### Films with (010) faces that contain silver: work function and mean nearest-neighbour distance

Below are PBE results for 15 films with (010) faces that contain silver. The calculations were run in VASP 6.6.1 and give the work function and mean nearest-neighbour distance of each crystal.

```
crystal,crystal structure,film,work function (eV),mean nearest-neighbour distance (Å)
CaAg(010),Cmcm,5.7 Å,2.62,3.0083
CdAg2Sn(010),P2_1/m,7.2 Å,4.32,2.9621
CdAg2(010),Immm,8.3 Å,4.10,2.9384
AgPdSn2(010),–,"8 Å, Ag at the surface",4.25,2.7371
Cu2AgSn(010),P2_1/m,6.7 Å,4.46,2.6855
Al2CuAg2(010),Immm,3.9 Å,4.07,2.6137
Al2CuAg(010),Cm,5.9 Å,4.09,2.5835
AgMo4(010),Fmmm,4.4 Å,4.39,2.5688
Al2NiAg(010),C2/m,5.7 Å,4.23,2.5053
AgBiS(010),Pnma,8.8 Å,4.44,2.4939
CoCuAg(010),P2_1/m,5.4 Å,4.26,2.4451
CuAgS2(010),P2_1/c,9.3 Å,5.51,2.2914
Ag2PdO2(010),Immm,11.4 Å,4.99,2.1475
ZnAg2SnO4(010),C2/m,4.8 Å,5.15,2.0089
CuAgO2(010),C2/m,8.5 Å,4.50,1.9470
```

There is an inverse tendency between mean nearest-neighbour distance and work function. Crystals with a larger mean nearest-neighbour distance mostly show a smaller work function. CdAg2Sn(010) and Al2CuAg(010) run against this trend. CdAg2Sn(010) has the larger mean nearest-neighbour distance (2.9621 Å against 2.5835 Å). Yet its work function is larger, at 4.32 eV against 4.09 eV. 3 crystals in the table contain oxygen. Their mean work function is 4.88 eV. The remaining crystals average 4.23 eV.